### Densities of states near the Fermi level of crystals that contain antimony

Calculated values only: densities of states near the Fermi level of 10 crystals that contain antimony, obtained with VASP 6.6.1 at the r2SCAN+rVV10 level. Structures used here were first relaxed at the PBE level. The column for mean atomic mass is taken from the formula of each crystal.

| crystal | structure | DOS within 0.2 eV of the Fermi level (states/eV per atom) | mean atomic mass (u) |
|---|---|---|---|
| In2SbP | R3m | 0.03 | 96 |
| AlGaSbN | P3m1 | 0.32 | 58 |
| InAg2Sb | Pmma | 0.37 | 113 |
| La2GaNiSb4 | P-4m2 | 0.37 | 112 |
| In2SbAs | P-4m2 | 0.40 | 107 |
| BaFeSbF | P4/nmm | 0.41 | 83 |
| CuSbSe2 | R3m | 0.42 | 86 |
| AuSn2Sb | P-3m1 | 0.44 | 139 |
| YPd2Sb2 | P4/nmm | 0.50 | 109 |
| AlCo2Sb | Pmn2_1 | 0.68 | 67 |

For these entries, density of states near the Fermi level and mean atomic mass appear unrelated. The 3 crystals that contain indium have a mean density of states near the Fermi level of 0.27 states/eV per atom. The others average 0.45 states/eV per atom. The density of states near the Fermi level ranges from 0.03 states/eV per atom for In2SbP to 0.68 states/eV per atom for AlCo2Sb.